### Band gap and ionisation energy of films that contain arsenic

Calculations with r2SCAN+D3(BJ) in GPAW 26.7.0 supply the band gap and ionisation energy of 10 films that contain arsenic, which the following table sets side by side. Before these calculations, PBEsol relaxes the crystal structures.

```
crystal	crystal structure	film	band gap (eV)	ionisation energy (eV)
Li2AlAuAs2(11-20)	R3m	8.5 Å	0.79	4.19
BaZn2As2(101)	I4/mmm	11.7 Å	0.66	4.62
InAs(110)	zinc blende	6.5 Å	0.63	5.11
Ga2InAs2P(100)	I-4m2	8.1 Å	1.15	5.15
AlGa4As5(100)	Imm2	8.1 Å	1.34	5.33
GaIn2AsP2(100)	Imm2	8.2 Å	1.44	5.33
LiAsSe2(010)	Cc	8.1 Å	0.87	5.49
Al2GaAs3(100)	I-4m2	8.0 Å	1.39	5.53
Al3AsP2(11-20)	P3m1	9.8 Å	1.19	5.83
Al2GaAs2P(11-20)	P3m1	4.0 Å	2.21	5.87
```

Crystals with a larger band gap mostly have a higher ionisation energy as well. The trend does not hold for GaIn2AsP2(100) and Al3AsP2(11-20). The band gap of GaIn2AsP2(100) (1.44 eV) exceeds that of Al3AsP2(11-20) (1.19 eV), while the ionisation energy of GaIn2AsP2(100) (5.33 eV) is lower than the 5.83 eV of Al3AsP2(11-20).